Volume per atom and lattice parameter c in crystals of the NiAs type

Listed below are 13 crystals of the NiAs type with their volume per atom and lattice parameter c, as computed with HSE06 in the unnamed plane-wave code.

```
crystal,volume per atom (Å³),c (Å)
PdGe,16.72,5.763
BeSe,14.60,5.519
AuSi,17.87,5.474
CrP,11.78,5.941
MoAs,15.78,6.689
BaO,20.42,6.595
TiGe,17.70,6.362
TaN,10.49,5.609
AuSn,23.01,5.582
PdPb,21.88,5.563
HfS,16.84,7.065
AuBi,25.55,5.597
SrO,16.86,6.196
```

Among the crystals listed, the lattice parameter c gives no clear indication of the volume per atom. Of the crystals listed, HfS has the largest lattice parameter c (7.065 Å) and AuSi the smallest (5.474 Å).